**Computed mean nearest-neighbour distance and density for a set of crystals of three elements**

This table gives calculated mean nearest-neighbour distance and density for 10 crystals of three elements. The method is MACE-MPA-0, and the program is MACE. The mean atomic mass in the table follows from the formula alone and needs no calculation.

| crystal | structure | mean atomic mass (u) | mean nearest-neighbour distance (Å) | density (g/cm³) |
|---|---|---|---|---|
| InRuF4 | P-43m | 48.65 | 2.113 | 4.064 |
| Ta3Al3N8 | Pm | 52.56 | 1.906 | 6.567 |
| NaTmO2 | I4_1/amd | 55.98 | 2.268 | 6.932 |
| CdSnO3 | R32 | 55.82 | 2.133 | 6.933 |
| TiFe6Ge6 | P6/mmm | 62.98 | 2.493 | 7.751 |
| ErWO4 | Cmmm | 69.18 | 2.036 | 8.608 |
| InAgPb2 | P-6m2 | 159.27 | 2.985 | 8.973 |
| Ni3Cu3Sn2 | R3m | 75.52 | 2.574 | 9.207 |
| Cu3Au3Sn2 | P-6m2 | 127.37 | 2.778 | 12.057 |
| Ta3CN2 | Imm2 | 97.15 | 2.076 | 13.963 |

There is a tendency for the density to be higher in crystals whose mean atomic mass is higher. InAgPb2 and Ta3CN2 go against the tendency. With 159.27 u against 97.15 u, the mean atomic mass of InAgPb2 is higher, while its density, 8.973 g/cm³, is lower than that of Ta3CN2, 13.963 g/cm³.

Volume per atom: 29.47 Å³ for InAgPb2, 11.55 Å³ for Ta3CN2. This explains why InAgPb2 is less dense than Ta3CN2 even with the heavier atoms, because density is mass per atom divided by volume per atom. The density ranges from 4.064 g/cm³ for InRuF4 to 13.963 g/cm³ for Ta3CN2.